**Results for films that contain arsenic: electron affinity and band gap**

For 12 films that contain arsenic, the electron affinity and band gap were computed at the HSE06@PBE level in GPAW and are listed here. The structures used here had been relaxed beforehand with PBEsol.

```
crystal,crystal structure,film,electron affinity (eV),band gap (eV)
Al5As3P2(100),Imm2,4.0 Å,3.5,2.77
Na3AsS4(001),I-43m,17.5 Å,4.0,2.69
Al3InAs4(010),Cm,4.1 Å,3.4,2.45
Ga3As2P(100),I-4m2,4.0 Å,3.4,2.26
Ga2AsN(010),Cm,5.3 Å,3.9,2.04
GaAlAs2(11-20),R3m,8.0 Å,3.9,1.67
Ga3AsP2(100),Cmc2_1,5.8 Å,4.3,1.64
AlAs(11-20),wurtzite,6.0 Å,4.2,1.63
Tl3AsSe3(11-20),R3m,9.7 Å,3.4,1.60
AlGa2SbAs2(100),Pmn2_1,8.2 Å,3.8,1.48
KMgAs(11-20),P6_3mc,8.9 Å,1.9,1.21
Al2In3As5(100),Imm2,6.3 Å,4.5,0.97
```

Sorting the crystals by band gap did not bring the electron affinity into any clear order. Al5As3P2(100) came out with the largest band gap, 2.77 eV, while Al2In3As5(100) had the smallest band gap, 0.97 eV.